### Results for the mean nearest-neighbour distance and isotopically pure lattice thermal conductivity at 300 K of crystals of space group Pnnm

The table lists the mean nearest-neighbour distance and isotopically pure lattice thermal conductivity at 300 K of 9 crystals of space group Pnnm, calculated with PBEsol in VASP 6.6.1.

\begin{tabular}{lrr}
\hline
crystal & mean nearest-neighbour distance (Å) & lattice thermal conductivity at 300 K, single isotopes (W/(m K)) \\
\hline
FeSe2 & 2.33 & 36 \\
OsP2 & 2.28 & 45 \\
FeP2 & 2.22 & 81 \\
RuP2 & 2.27 & 50 \\
OsSb2 & 2.62 & 26 \\
FeAs2 & 2.33 & 38 \\
RuAs2 & 2.43 & 38 \\
OsSe2 & 2.45 & 36 \\
OsAs2 & 2.44 & 31 \\
\hline
\end{tabular}

- In general, a higher isotopically pure lattice thermal conductivity at 300 K went together with a smaller mean nearest-neighbour distance, although not in every case.
- The comparison of RuAs2 with FeSe2 ran counter to this: an isotopically pure lattice thermal conductivity at 300 K of 38 W/(m K) against 36 W/(m K) came with a mean nearest-neighbour distance of 2.43 Å against 2.33 Å, so the mean nearest-neighbour distance of RuAs2 was larger.
- The largest mean nearest-neighbour distance in the table was found for OsSb2, at 2.62 Å, and the smallest for FeP2, at 2.22 Å.